## Crystals of space group Pmmm that contain fluorine: band gap and formation energy

The values in this table are calculated band gap and formation energy for 13 crystals of space group Pmmm that contain fluorine, obtained with PBE as implemented in GPAW. No calculation is needed for the mean atomic mass, which follows from the formula.

| crystal | mean atomic mass (u) | band gap (eV) | formation energy (eV/atom) |
|---|---|---|---|
| HfSn3F10 | 51.8 | 2.190 | −2.629 |
| HfPb3F10 | 70.7 | 3.156 | −2.751 |
| Ba3HfF10 | 55.7 | 5.248 | −3.742 |
| ZrWO4F2 | 47.1 | 0.000 | −2.641 |
| Sr3HfF10 | 45.1 | 5.075 | −3.752 |
| MoSnO4F2 | 39.6 | 0.000 | −1.823 |
| ZrPb3F10 | 64.5 | 3.166 | −2.753 |
| Hf2Pb2N3F3 | 87.0 | 0.000 | −1.487 |
| ZrTeO4F2 | 40.1 | 0.000 | −2.001 |
| SnPb3F10 | 66.4 | 2.299 | −2.279 |
| Zr2Pb2N3F3 | 69.6 | 0.000 | −1.486 |
| HfGe3F10 | 41.9 | 2.745 | −2.401 |
| Ti2Pb2N3F3 | 60.9 | 0.000 | −1.370 |

Replacing one element with the next of its group changes the band gap without a steady direction: HfGe3F10 2.745 eV, HfSn3F10 2.190 eV, HfPb3F10 3.156 eV. A larger band gap is, as a rule, accompanied by a lower formation energy.

Compare SnPb3F10 and ZrWO4F2: the band gap is 2.299 eV for SnPb3F10 and 0.000 eV for ZrWO4F2, while the formation energy is −2.279 eV/atom and −2.641 eV/atom. So the crystal with the larger band gap here has the higher formation energy. Averaged over the 3 crystals that contain oxygen, the band gap is 0.000 eV. For the rest it is 2.388 eV. The band gaps given here come from PBE, which usually yields values below measured gaps.